**Calculated distance to the site's neighbours, substitution energy and change in volume per atom of point defects in crystals that contain gallium**

Calculated values of distance to the site's neighbours, substitution energy and change in volume per atom are tabulated for 8 point defects in crystals that contain gallium. The method is SevenNet-0 and the program SevenNet 0.13.0.

| crystal | crystal structure | defect | mean distance to neighbours (Å) | substitution energy (eV) | change in volume (%) |
|---|---|---|---|---|---|
| Ga3InAs4 | P-43m | Zn-doped, cell of 32 atoms | 2.50 | 0.167 | 0.01 |
| Al2Ga3N5 | I-4m2 | Si-doped, cell of 50 atoms | 1.79 | −1.450 | −0.49 |
| GaRu3 | P6_3/mmc | Al-doped, cell of 24 atoms | 2.68 | −0.546 | 0.13 |
| GaP | zinc blende | Bi-doped, cell of 32 atoms | 2.68 | 1.231 | 2.06 |
| Nb3Ga | Pm-3n | Cd-doped, cell of 32 atoms | 2.98 | 1.640 | 0.97 |
| ScGaInN3 | P3m1 | Hg-doped, cell of 24 atoms | 2.31 | 3.473 | 3.63 |
| Sc2AlGaO6 | R3 | Hf-doped, cell of 40 atoms | 2.10 | 0.088 | 0.28 |
| LiGa2Ru | Heusler | Ag-doped, cell of 32 atoms | 2.70 | 1.022 | 1.01 |

The highest substitution energy belongs to Hg-doped ScGaInN3 (3.473 eV) and the lowest to Si-doped Al2Ga3N5 (−1.450 eV). Where the substitution energy is higher, the change in volume per atom is mostly larger too. Compare Zn-doped Ga3InAs4 with Al-doped GaRu3: the substitution energy is 0.167 eV and −0.546 eV respectively, so Zn-doped Ga3InAs4 has the higher substitution energy, yet its change in volume per atom is smaller (0.01 % against 0.13 %).